Values of maximum atomic spin moments in crystals that contain lithium

This table covers 15 crystals that contain lithium. Their maximum atomic spin moments were obtained from calculations with PBEsol in Quantum ESPRESSO 7.5. Unlike the other columns, the mean atomic mass derives from the formula rather than from the calculations.

\begin{tabular}{lrrr}
\hline
crystal & structure & mean atomic mass (u) & max. spin moment of an atom (μB) \\
\hline
Li3Ni3AgO8 & R-3m & 28.9 & 0.57 \\
Li4NiRu3O8 & R-3m & 32.4 & 1.57 \\
LiVF4 & I4\_1/a & 22.3 & 1.58 \\
LiNiPO4 & Pnma & 22.9 & 1.59 \\
Li2FeSe3 & C2/m & 51.1 & 1.71 \\
LiLa2FeO6 & R-3 & 43.7 & 2.19 \\
Li2Mn3GaO8 & R-3m & 26.9 & 2.23 \\
Li2FeO3 & Cmc2\_1 & 19.6 & 2.45 \\
LiFeSe2 & I4\_1/amd & 55.2 & 2.46 \\
Li2MnF6 & P-42\_1m & 20.3 & 2.49 \\
LiMnS2 & C2/m & 31.5 & 2.62 \\
LiFePO4 & Fdd2 & 22.5 & 3.29 \\
LiMnAgS2 & I-4m2 & 46.8 & 3.71 \\
LiFeP2O7 & P2\_1 & 21.5 & 3.82 \\
LiMnPO4 & P-42c & 22.4 & 3.94 \\
\hline
\end{tabular}

LiMnPO4 shows the largest maximum atomic spin moment in the table (3.94 μB), while Li3Ni3AgO8 shows the smallest maximum atomic spin moment (0.57 μB). The table shows no clear relation between the mean atomic mass and the maximum atomic spin moment. The mean maximum atomic spin moment is 1.24 μB for the 3 crystals that contain nickel and 2.71 μB for all other crystals in the table. A close match in mean atomic mass between LiNiPO4 (22.9 u) and LiFePO4 (22.5 u) does not extend to the maximum atomic spin moment, which is 1.59 μB and 3.29 μB respectively.